### Formation energy, density and mean nearest-neighbour distance of crystals that contain oxygen

This table holds the formation energy, density and mean nearest-neighbour distance that I calculated for 9 crystals that contain oxygen. The calculations were done with MACE-MPA-0 in MACE. I note that calculations like these cannot tell which of the crystals can be made. Some of them exist only on paper.

| crystal | formation energy (eV/atom) | density (g/cm³) | mean nearest-neighbour distance (Å) |
|---|---|---|---|
| MgSnO2 (P-6m2) | -1.6327 | 4.69 | 2.21 |
| SrHfNbPbO6 (F-43m) | -2.7853 | 7.79 | 2.23 |
| Mg2SnO4 (Imma) | -2.4242 | 4.59 | 2.04 |
| Li2PbO3 (C2/c) | -1.5791 | 6.60 | 2.17 |
| CaLiNbPbO6 (F-43m) | -2.0583 | 5.21 | 2.19 |
| Mg4TeO7 (F-43m) | -2.1634 | 3.41 | 1.94 |
| InCd2SbO2 (I4/mmm) | -0.6547 | 7.26 | 2.38 |
| KNaTaNbO6 (Pmm2) | -2.6936 | 5.46 | 2.09 |
| Na2TaNbO6 (Pm) | -2.6830 | 5.35 | 2.05 |

In most cases I see a higher density go along with a larger mean nearest-neighbour distance. This does not hold for MgSnO2 and KNaTaNbO6. Although MgSnO2 has the larger mean nearest-neighbour distance (2.21 Å against 2.09 Å), its density of 4.69 g/cm³ is lower than that of KNaTaNbO6, 5.46 g/cm³. Averaged over the 3 crystals that contain magnesium, the density is 4.23 g/cm³, against 6.28 g/cm³ for the remaining ones.